### Computed Poisson's ratio, density and volume per atom across crystals that contain germanium

For 12 crystals that contain germanium, Poisson's ratio, density and volume per atom were calculated with UPET 0.3.1 at the PET-MAD-S 1.6 level, and the results are collected below.

```json
[
  {"crystal": "Ge3SnF8 (C2)", "Poisson's ratio": 0.30, "density (g/cm³)": 4.052, "volume per atom (Å³)": 16.69},
  {"crystal": "Si3Ge2Sn3 (Cm)", "Poisson's ratio": 0.28, "density (g/cm³)": 4.642, "volume per atom (Å³)": 26.19},
  {"crystal": "Si3GeC2 (P3m1)", "Poisson's ratio": 0.27, "density (g/cm³)": 3.815, "volume per atom (Å³)": 13.12},
  {"crystal": "GeSn5N8 (R-3m)", "Poisson's ratio": 0.26, "density (g/cm³)": 7.299, "volume per atom (Å³)": 12.65},
  {"crystal": "Si4GeSn (C222)", "Poisson's ratio": 0.25, "density (g/cm³)": 3.684, "volume per atom (Å³)": 22.82},
  {"crystal": "Si4GeC (P3m1)", "Poisson's ratio": 0.25, "density (g/cm³)": 3.182, "volume per atom (Å³)": 17.13},
  {"crystal": "SiGe8Sn (Cm)", "Poisson's ratio": 0.25, "density (g/cm³)": 5.091, "volume per atom (Å³)": 23.74},
  {"crystal": "GeO2 (P4_2/mnm)", "Poisson's ratio": 0.24, "density (g/cm³)": 6.217, "volume per atom (Å³)": 9.32},
  {"crystal": "GeSe (rock salt)", "Poisson's ratio": 0.24, "density (g/cm³)": 5.618, "volume per atom (Å³)": 22.41},
  {"crystal": "Zr4SiGe7 (Cm)", "Poisson's ratio": 0.23, "density (g/cm³)": 6.868, "volume per atom (Å³)": 18.16},
  {"crystal": "Li8GeO6 (P6_3cm)", "Poisson's ratio": 0.22, "density (g/cm³)": 2.694, "volume per atom (Å³)": 9.21},
  {"crystal": "GeSe (R3m)", "Poisson's ratio": 0.22, "density (g/cm³)": 5.340, "volume per atom (Å³)": 23.57}
]
```

In this table, Poisson's ratio and density show no clear relation to each other. The 5 crystals that contain tin have a mean Poisson's ratio of 0.27, and the others one of 0.24.